The table lists the band gap, electron affinity and ionisation energy of 7 films that contain germanium. All values were calculated with PBEsol in Quantum ESPRESSO 7.5.

| crystal | crystal structure | film | band gap (eV) | electron affinity (eV) | ionisation energy (eV) |
|---|---|---|---|---|---|
| GeO2(001) | rutile | 5.8 Å | 2.36 | 5.79 | 8.15 |
| PtGeO3(010) | Cc | 17.6 Å | 0.40 | 5.43 | 5.83 |
| Cu2GeSe3(010) | Cc | 11.7 Å | 0.18 | 4.74 | 4.92 |
| MgGeN2(100) | Pna2_1 | 11.0 Å | 1.39 | 3.50 | 4.89 |
| ZrGeTe4(110) | Cmc2_1 | 7.7 Å | 0.57 | 4.22 | 4.79 |
| SiGe(10-10) | wurtzite | 10.1 Å, H-capped | 0.73 | 3.63 | 4.37 |
| SiGe3H(010) | – | 13 Å, H-capped, H at the surface | 0.29 | 3.99 | 4.27 |

The ionisation energy and the electron affinity mostly rise together. A crystal with a higher ionisation energy usually has a larger electron affinity. The trend fails for MgGeN2(100) and SiGe3H(010). Their ionisation energy values are 4.89 eV and 4.27 eV. Their electron affinity values are 3.50 eV and 3.99 eV. The electron affinity of MgGeN2(100) is smaller, although its ionisation energy is higher.

A similar ionisation energy does not mean a similar electron affinity. Cu2GeSe3(010) and MgGeN2(100) show this. Their ionisation energy values are 4.92 eV and 4.89 eV. Their electron affinity values are 4.74 eV and 3.50 eV. The electron affinity ranges from 3.50 eV for MgGeN2(100) to 5.79 eV for GeO2(001).